## Computed band gaps across crystals of three elements

Below are 8 crystals of three elements with their band gaps, as calculated in VASP 6.6.1 with G0W0@r2SCAN. These calculations start from structures that had already been relaxed with r2SCAN. The mean atomic mass is not a calculated result. It follows directly from the formula.

```
crystal    structure  mean atomic mass (u)  band gap (eV)
In6BSb7           R3                 110.9           0.38
Mn3MoO6          R-3                  35.7           0.64
TiVO3            R3c                  29.4           0.68
ZnWN2       P6_3/mmc                  69.3           0.74
ZnCd2Te3      Cmc2_1                 112.2           1.90
Al2Ga3As5       Imm2                  63.8           1.95
Ba2SrO3         Cmcm                  68.4           3.92
LiGaS2         I-42d                  35.2           4.88
```

The largest band gap in the table belongs to LiGaS2 (4.88 eV), the smallest band gap to In6BSb7 (0.38 eV). For these crystals, knowing the mean atomic mass tells you little about the band gap. ZnWN2 and Ba2SrO3 are a good example that a similar mean atomic mass does not mean a similar band gap: 69.3 u and 68.4 u, but 0.74 eV and 3.92 eV.